# Maximum shift of a host atom, outward shift of the neighbours and defect formation energy of point defects in crystals that contain indium

Each of the 6 point defects in crystals that contain indium in this table has its maximum shift of a host atom, outward shift of the neighbours and defect formation energy from an LDA calculation run in CP2K.

```
crystal     crystal structure                                                               defect  max. shift of a host atom (Å)  mean outward shift of neighbours (Å)  defect formation energy (eV)
AlInAs2                 P-4m2  As vacancy, +2% biaxial strain in the (001) plane, cell of 31 atoms                           0.54                                 -0.13                         3.281
Ga2In2AsP3                R3m           In-on-Ga antisite (next to 1 As and 3 P), cell of 32 atoms                           0.16                                  0.12                         0.230
GaIn3Se3S                P3m1                                  In-on-Ga antisite, cell of 32 atoms                           0.17                                  0.13                         0.059
In2Cu2SeS3                 C2                     Se-on-S antisite (site 1 of 2), cell of 32 atoms                           0.16                                  0.10                         0.470
InSe                 P6_3/mmc                                  In-on-Se antisite, cell of 32 atoms                           0.09                                 -0.08                         3.518
MgIn2S4                spinel                                  In-on-Mg antisite, cell of 28 atoms                           0.05                                  0.02                         2.106
```

A larger outward shift of the neighbours generally goes with a lower defect formation energy here, although individual crystals may not follow it. The rule does not hold for every pair. The In-on-Se antisite in InSe has a larger outward shift of the neighbours than the As vacancy in AlInAs2 (-0.08 Å against -0.13 Å), yet a higher defect formation energy (3.518 eV against 3.281 eV). No other crystal in the table reaches the outward shift of the neighbours of the In-on-Ga antisite in GaIn3Se3S, 0.13 Å, and none falls below that of the As vacancy in AlInAs2, -0.13 Å.